### Mean nearest-neighbour distance, surface energy, work function and density of states near the Fermi level across films with (001) faces that contain silicon

We ran PBE in CP2K on 10 films with (001) faces that contain silicon. What came out is the mean nearest-neighbour distance, surface energy, work function and density of states near the Fermi level you see in the table.

```
crystal          crystal structure    film  mean nearest-neighbour distance (Å)  surface energy (J/m²)  work function (eV)  DOS within 0.2 eV of the Fermi level (states/eV per atom)
CoNi2PtSi4(001)             P2_1/m   7.7 Å                                2.325                  1.612                 5.2                                                       0.47
NiPdSi2(001)                P2_1/m  11.7 Å                                2.337                  1.689                 4.5                                                       0.43
CoPtSi2(001)                  P2_1  14.1 Å                                2.362                  1.015                 5.0                                                       0.37
PtSi(001)                     Pnma  15.0 Å                                2.426                  1.536                 4.8                                                       0.35
TiPdSi2(001)                P2_1/m  13.7 Å                                2.444                  1.823                 4.8                                                       0.55
TiSi(001)                     Pnma   4.9 Å                                2.474                  2.393                 4.2                                                       1.24
TiSi2(001)                    Fddd  10.6 Å                                2.525                  1.931                 3.7                                                       0.59
LaNiSi2(001)                  Cmcm   8.2 Å                                2.539                  1.272                 3.8                                                       0.60
ZrSi(001)                     Cmcm   9.4 Å                                2.575                  1.786                 3.6                                                       0.32
CaSi(001)                     Cmcm   5.8 Å                                2.744                  0.931                 3.6                                                       1.10
```

- Which crystal has the largest mean nearest-neighbour distance? That's CaSi(001), at 2.744 Å. The smallest belongs to CoNi2PtSi4(001), at 2.325 Å.
- Now compare the mean nearest-neighbour distance with the work function. A larger mean nearest-neighbour distance mostly comes with a smaller work function.
- The trend isn't perfect. Compare PtSi(001) with NiPdSi2(001). Mean nearest-neighbour distance: 2.426 Å and 2.337 Å. Work function: 4.8 eV and 4.5 eV. So PtSi(001) has the larger mean nearest-neighbour distance, but its work function is larger.